Table of Debye temperature, volume per atom and estimated Vickers hardness for crystals that contain gallium

For 11 crystals that contain gallium, Debye temperature, volume per atom and estimated Vickers hardness were computed using r2SCAN in the unnamed plane-wave code, and the results are collected below. These calculations say nothing about whether every crystal here can be made. Several may exist only on paper.

| crystal | elastic Debye temperature (K) | volume per atom (Å³) | estimated Vickers hardness (GPa) |
|---|---|---|---|
| GaIn2Sb3 (Imm2) | 220.5 | 32.980 | 3.8 |
| GaIn3Sb2As2 (Fmm2) | 236.6 | 30.174 | 4.1 |
| GaIn2SbAs2 (P3m1) | 248.5 | 28.701 | 4.4 |
| Ga2InSbAs2 (P3m1) | 276.4 | 26.738 | 5.1 |
| GaAlSb2 (P3m1) | 280.5 | 29.146 | 5.0 |
| Ga2In2SbP3 (Cmm2) | 315.8 | 24.983 | 5.7 |
| Al3GaIn2As6 (P3m1) | 323.7 | 24.652 | 5.7 |
| Ga6SbAs5 (P3m1) | 327.3 | 23.727 | 6.5 |
| AlGaAsP (I2_12_12_1) | 425.7 | 21.575 | 7.6 |
| Al3Ga2InP6 (P31m) | 453.6 | 21.229 | 7.4 |
| AlGa2N3 (I-4m2) | 706.8 | 11.050 | 17.9 |

In general, Debye temperature and estimated Vickers hardness go up together here, with a few departures. GaAlSb2 and Ga2InSbAs2 go against this: GaAlSb2 has the higher Debye temperature (280.5 K against 276.4 K), yet its estimated Vickers hardness is lower, 5.0 GPa against 5.1 GPa. At 706.8 K, the Debye temperature of AlGa2N3 is the highest in the set, while GaIn2Sb3 sits at the bottom with 220.5 K.